### Table of volume per atom and density for crystals that contain carbon

The following table contains the volume per atom and density of 14 crystals that contain carbon. These values were obtained by calculation with PBE, run in VASP 6.6.1. The column of mean atomic mass followed from the formula alone and was not part of the calculated results.

<table>
<tr><th>crystal</th><th>structure</th><th>volume per atom (Å³)</th><th>density (g/cm³)</th><th>mean atomic mass (u)</th></tr>
<tr><td>Ta6CN2</td><td>P-31m</td><td>13.638</td><td>15.23</td><td>125</td></tr>
<tr><td>Ta4CBr</td><td>P4mm</td><td>17.363</td><td>13.00</td><td>136</td></tr>
<tr><td>LaYRe4Si2C2</td><td>Amm2</td><td>16.140</td><td>10.83</td><td>105</td></tr>
<tr><td>TiWC</td><td>R3m</td><td>12.769</td><td>10.56</td><td>81</td></tr>
<tr><td>Al3Pt3BC</td><td>Amm2</td><td>14.937</td><td>9.57</td><td>86</td></tr>
<tr><td>Nb4CN4</td><td>I4/m</td><td>11.632</td><td>6.97</td><td>49</td></tr>
<tr><td>Ge2PbC</td><td>P-6m2</td><td>21.711</td><td>6.97</td><td>91</td></tr>
<tr><td>HfTi5CN5</td><td>Cm</td><td>10.097</td><td>6.85</td><td>42</td></tr>
<tr><td>CoBC</td><td>P-6m2</td><td>7.751</td><td>5.84</td><td>27</td></tr>
<tr><td>GeSn8C</td><td>Imm2</td><td>30.679</td><td>5.60</td><td>103</td></tr>
<tr><td>HfSi4Ge4C</td><td>R3m</td><td>19.794</td><td>4.98</td><td>59</td></tr>
<tr><td>Sc2C</td><td>CdI2 type</td><td>18.124</td><td>3.11</td><td>34</td></tr>
<tr><td>Al6C3N2</td><td>R-3m</td><td>11.406</td><td>2.99</td><td>21</td></tr>
<tr><td>Si3C</td><td>P2/m</td><td>15.142</td><td>2.64</td><td>24</td></tr>
</table>

- The density ranged from 2.64 g/cm³ for Si3C to 15.23 g/cm³ for Ta6CN2.
- On the whole, where the density was higher, the mean atomic mass was higher too.
- One exception was Nb4CN4, whose density of 6.97 g/cm³ was higher than the 5.60 g/cm³ of GeSn8C, while its mean atomic mass, 49 u, was lower than that of GeSn8C, 103 u.
- The heavier atoms of GeSn8C did not make it denser than Nb4CN4, because its volume per atom of 30.679 Å³ exceeded the 11.632 Å³ of Nb4CN4 by enough to outweigh the extra mass.
- The mean atomic mass of Ge2PbC was 91 u and that of HfTi5CN5 was 42 u, a clear difference, while their density was nearly equal at 6.97 g/cm³ and 6.85 g/cm³.